### Minimum direct gap, effective electron mass and effective hole mass of crystals of space group P3m1

We begin with a table of 14 crystals of space group P3m1 and their minimum direct gap, effective electron mass and effective hole mass. The values come from calculations with PBEsol, carried out in GPAW. We should keep in mind that the mean atomic mass is taken from the formula. It is not a calculated result.

```
crystal     minimum direct gap (eV)  electron mass (mₑ)  mean atomic mass (u)  hole mass (mₑ)
Cu4BrCl3                      0.500                 0.2                    55           0.644
Zn2CdTeSe2                    0.527                 0.1                    88           0.176
Pb6Te2SeS3                    0.747                 0.2                   139           0.293
BeCd3Se2S2                    0.835                 0.1                    71           0.331
MgCd5SeS5                     0.930                 0.1                    69           0.394
Zn5PbSe6                      1.063                 0.7                    84           0.408
ZnPb2Se3                      1.241                 0.4                   119           0.529
Mg6TeSe4S                     1.331                 0.2                    52           0.477
Al7InN8                       1.421                 0.5                    26           0.804
NaAgBr2                       1.554                 0.3                    73           0.993
Mg3Zn5SeS7                    1.679                 0.2                    44           0.442
ZnBeTe2                       1.948                 0.4                    82           0.300
GaBN2                         3.322                 0.4                    27           0.672
Si3CO8                        5.102                 0.6                    19           1.323
```

Crystals with a higher mean atomic mass tend to have a smaller effective hole mass. An exception is ZnPb2Se3. Its mean atomic mass (119 u) is higher than that of BeCd3Se2S2 (71 u), while its effective hole mass (0.529 mₑ) is larger than that of BeCd3Se2S2 (0.331 mₑ). The mean effective hole mass is 0.381 mₑ for the 8 crystals that contain selenium, and 0.789 mₑ for those that do not. Of all the crystals listed, Si3CO8 has the largest effective hole mass, at 1.323 mₑ. The smallest effective hole mass belongs to Zn2CdTeSe2, at 0.176 mₑ.